Below are the defect formation energy, outward shift of the neighbours and maximum shift of a host atom of 10 nickel vacancies. They were calculated, not measured. The method was r2SCAN+rVV10, and the program was the unnamed code.

```
crystal    crystal structure                                      defect  defect formation energy (eV)  mean outward shift of neighbours (Å)  max. shift of a host atom (Å)
Ni3S4                  Fd-3m  Ni vacancy (4-fold site), cell of 27 atoms                          1.53                                   0.0                            0.0
NiO2                   P-3m1                Ni vacancy, cell of 26 atoms                          7.54                                   0.1                            0.1
SrGa2NiPt             P4/nmm                Ni vacancy, cell of 29 atoms                          0.50                                  -0.1                            0.1
Ni2Cu7                 P-31m                Ni vacancy, cell of 26 atoms                          1.34                                   0.0                            0.0
MnZnNi6               P4/mmm  Ni vacancy (site 2 of 2), cell of 31 atoms                          1.83                                   0.0                            0.1
KNiF3       cubic perovskite                Ni vacancy, cell of 39 atoms                          4.67                                   0.2                            0.2
SrNi2Ge             P6_3/mmc                Ni vacancy, cell of 31 atoms                          0.55                                   0.0                            0.1
LiNi2P2               I4/mmm                Ni vacancy, cell of 24 atoms                          1.29                                   0.0                            0.1
CaNi3O4                Pm-3n                Ni vacancy, cell of 31 atoms                          1.74                                   0.1                            0.1
Zr3Ni3Sb4              I-43d                Ni vacancy, cell of 39 atoms                          1.23                                  -0.1                            0.1
```

The highest defect formation energy in the table belongs to the Ni vacancy in NiO2, with 7.54 eV. The lowest belongs to the Ni vacancy in SrGa2NiPt, with 0.50 eV. Crystals with a larger outward shift of the neighbours mostly have a higher defect formation energy as well. The Ni vacancy in KNiF3 and the Ni vacancy in NiO2 go against this tendency. The Ni vacancy in KNiF3 has the larger outward shift of the neighbours, 0.2 Å against 0.1 Å. Yet its defect formation energy is lower, 4.67 eV against 7.54 eV.

The defect energies assume neutral defects. Atoms added or removed are exchanged with the pure elements.